The table below lists the electron affinity, ionisation energy and band gap of 6 films with (100) faces, all calculated with LDA+U in SIESTA 5.4.2. The crystal structures used here had been relaxed beforehand with PBEsol.

| crystal | crystal structure | film | electron affinity (eV) | ionisation energy (eV) | band gap (eV) |
|---|---|---|---|---|---|
| Ti2O3(100) | Pnma | 3.9 Å | 4.1 | 4.6 | 0.482 |
| TiGeO4(100) | Pmn2_1 | 7.3 Å | 4.3 | 6.1 | 1.786 |
| Sr2HfTiO6(100) | I4/m | 11.2 Å | 3.0 | 6.3 | 3.271 |
| Sr2ZrTiO6(100) | I4/m | 8.4 Å | 2.8 | 6.1 | 3.258 |
| TiSiO4(100) | Cmmm | 9.4 Å | 6.9 | 7.9 | 0.985 |
| ZrTiO4(100) | Pmma | 9.7 Å | 4.0 | 6.6 | 2.608 |

The band gap ranges from 0.482 eV for Ti2O3(100) up to 3.271 eV for Sr2HfTiO6(100). Here the band gap and the electron affinity tend to move in opposite directions. Not every pair follows this. Although TiGeO4(100) has a larger band gap than Ti2O3(100) (1.786 eV against 0.482 eV), its electron affinity is larger (4.3 eV against 4.1 eV).